Minimum optical phonon frequency, static permittivity and formation energy of crystals of two elements

All values of minimum optical phonon frequency, static permittivity and formation energy in this table come from PBE calculations performed with VASP on 6 crystals of two elements.

```
crystal          min. optical phonon at Γ (cm⁻¹)  static relative permittivity  formation energy (eV/atom)
SrH2 (fluorite)                           594.53                            10                      -0.517
HfO2 (rutile)                              94.09                            28                      -3.546
SrF2 (Pnma)                                52.27                            11                      -3.893
Y2O3 (P6/mmm)                             122.21                            12                      -3.404
MgC2 (I4/mmm)                             123.19                            31                       0.358
Al2O3 (R3m)                               220.22                            14                      -2.930
```

Across the table, the minimum optical phonon frequency ranges from 52.27 cm⁻¹ for SrF2 to 594.53 cm⁻¹ for SrH2. Crystals with a higher minimum optical phonon frequency tend to have a higher formation energy as well. This does not hold for SrH2 compared with MgC2. With a higher minimum optical phonon frequency, 594.53 cm⁻¹ versus 123.19 cm⁻¹, SrH2 nonetheless has a lower formation energy, -0.517 eV/atom versus 0.358 eV/atom. A similar minimum optical phonon frequency does not guarantee a similar formation energy: Y2O3 and MgC2 have 122.21 cm⁻¹ and 123.19 cm⁻¹, respectively, but -3.404 eV/atom and 0.358 eV/atom.